## Electron affinity and band gap in films that contain gallium

The table holds the electron affinity and band gap of 11 films that contain gallium. All values are my own calculations with PBE0@PBE, run in GPAW. Before these calculations I relaxed the structures with PBEsol.

| crystal | crystal structure | film | electron affinity (eV) | band gap (eV) |
|---|---|---|---|---|
| LiGaS2(100) | Pna2_1 | 6.5 Å | 2.79 | 4.335 |
| GaAl3N4(11-20) | P3m1 | 4.7 Å | 2.88 | 3.774 |
| Ga3SbAs2(100) | Imm2 | 4.1 Å | 3.08 | 2.715 |
| AlGa2AsP2(11-20) | P3m1 | 3.9 Å | 3.10 | 3.294 |
| GaN(10-10) | wurtzite | 5.5 Å | 3.15 | 3.815 |
| Al3GaO6(11-20) | R-3 | 4.8 Å | 3.19 | 5.430 |
| Ga5SbAs2P2(010) | Cm | 8.0 Å | 3.44 | 2.297 |
| AlGaIn2As3P(010) | Cm | 10.3 Å | 3.69 | 2.141 |
| Ga3InP4(010) | Cm | 9.8 Å | 3.75 | 2.300 |
| Ga5SbAs4(100) | Imm2 | 6.1 Å | 4.27 | 1.310 |
| GaP(110) | zinc blende | 5.8 Å | 4.51 | 1.651 |

The largest electron affinity here belongs to GaP(110), at 4.51 eV. At the other end is LiGaS2(100), with 2.79 eV. As a rule, a larger band gap goes with a smaller electron affinity in this table. An exception I find is Al3GaO6(11-20), whose band gap (5.430 eV) is larger than that of GaAl3N4(11-20) (3.774 eV) while its electron affinity (3.19 eV) is larger than that of GaAl3N4(11-20) (2.88 eV). GaN(10-10) and Ga3SbAs2(100) are another exception: GaN(10-10) has the larger band gap (3.815 eV against 2.715 eV), yet its electron affinity is larger (3.15 eV against 3.08 eV).